# The density and volume per atom of crystals of space group P1

For 11 crystals of space group P1, the density and volume per atom were calculated with PBE using VASP 6.6.1, and the results are given in the following table. No calculation was needed for the mean atomic mass, which was derived from the formula of each crystal.

| crystal | density (g/cm³) | mean atomic mass (u) | volume per atom (Å³) |
|---|---|---|---|
| Cu2H3 | 5.72 | 26 | 7.5 |
| GaAlN2 | 4.62 | 31 | 11.2 |
| NiSi5 | 3.42 | 33 | 16.1 |
| Ti7Si16 | 3.84 | 34 | 14.8 |
| Al2GaP3 | 2.87 | 36 | 20.9 |
| ZrF2 | 4.53 | 43 | 15.8 |
| Li3Ga5 | 4.70 | 46 | 16.3 |
| Mg3Cd2Te5 | 4.41 | 94 | 35.2 |
| I | 2.97 | 127 | 71.0 |
| Hf2SnTe6 | 6.67 | 138 | 34.3 |
| Au7Pt9 | 19.72 | 196 | 16.5 |

Of the crystals in the table, I had the largest volume per atom, at 71.0 Å³, and Cu2H3 the smallest, at 7.5 Å³. The table showed a tendency for the mean atomic mass to be higher in crystals where the volume per atom was larger. Compared with Au7Pt9, Mg3Cd2Te5 had a larger volume per atom, 35.2 Å³ against 16.5 Å³, and yet a lower mean atomic mass, 94 u against 196 u, contrary to the tendency. With almost the same volume per atom (16.3 Å³ against 16.5 Å³), Li3Ga5 and Au7Pt9 still differed markedly in mean atomic mass (46 u against 196 u).